**Density and volume per atom: results for crystals of two elements**

Calculations with PBE in the unnamed code gave density and volume per atom for 11 crystals of two elements, as tabulated below. Mean atomic mass is taken from the formula and is not an output of the calculations.

```
crystal    structure  density (g/cm³)  mean atomic mass (u)  volume per atom (Å³)
Ta2H3         P6/mmm             12.3                  73.0                  9.82
PtS      zinc blende              9.5                 113.6                 19.85
TaGa2         P4/mmm              9.4                 106.8                 18.84
Ni2Cu          P-3m1              8.9                  60.3                 11.23
Lu3Pt2        P6/mmm              8.7                 183.0                 34.80
Cu6Ru          Fm-3m              8.4                  68.9                 13.63
NbSi       CsCl type              6.4                  60.5                 15.72
Ga3As         P6/mmm              4.6                  71.0                 25.64
Sr3Hf          Fm-3m              4.5                 110.3                 40.39
KBr             P3m1              2.2                  59.5                 44.52
K2Br          I4/mmm              1.9                  52.7                 45.52
```

- Volume per atom and density tend to move in opposite directions: where volume per atom is larger, density is usually lower.
- Compare PtS and Cu6Ru: PtS has the larger volume per atom (19.85 Å³, 13.63 Å³), yet its density of 9.5 g/cm³ is higher than that of Cu6Ru, 8.4 g/cm³.
- Density is mean atomic mass over volume per atom. For PtS the volume per atom is larger than for Cu6Ru, but the mean atomic mass is higher as well, 113.6 u against 68.9 u. That makes PtS the denser of the two.
- At the top of the volume per atom range is K2Br with 45.52 Å³. At the bottom is Ta2H3 with 9.82 Å³.

PBE usually gives volumes slightly larger than measured, and so densities slightly too low.